### Calculated density, mean nearest-neighbour distance and formation energy for crystals of space group P6_3/mmc that contain carbon

Calculated density, mean nearest-neighbour distance and formation energy of 10 crystals of space group P6_3/mmc that contain carbon (r2SCAN, the unnamed code). The formula alone gives the mean atomic mass. It is not a calculated result.

| crystal | mean atomic mass (u) | density (g/cm³) | mean nearest-neighbour distance (Å) | formation energy (eV/atom) |
|---|---|---|---|---|
| Ti3C2 | 33.52 | 4.527 | 2.09 | -0.87 |
| Zr3Al3C5 | 37.70 | 5.132 | 2.14 | -0.74 |
| Ti2GaC | 44.37 | 5.412 | 2.29 | -0.89 |
| Ti2RuC | 52.20 | 6.891 | 2.25 | -0.69 |
| Zr2RuC | 73.88 | 7.859 | 2.43 | -0.59 |
| Hf4SiC3 | 97.26 | 11.527 | 2.34 | -1.03 |
| ScTl3C3 | 99.16 | 9.654 | 2.35 | 0.97 |
| Ta3C2 | 113.37 | 14.175 | 2.17 | -0.44 |
| Hf2RuC | 117.52 | 12.924 | 2.40 | -0.65 |
| Hf2PbC | 144.05 | 13.332 | 2.50 | -0.76 |

The mean nearest-neighbour distance ranges from 2.09 Å for Ti3C2 to 2.50 Å for Hf2PbC. Where the mean nearest-neighbour distance is larger, the mean atomic mass is mostly higher as well. Zr2RuC is an exception: its mean nearest-neighbour distance is larger than that of Ta3C2 (2.43 Å against 2.17 Å), yet its mean atomic mass is lower (73.88 u against 113.37 u). With only one element changing down its group, the mean nearest-neighbour distance goes up and down: Ti2RuC 2.25 Å, Zr2RuC 2.43 Å, Hf2RuC 2.40 Å.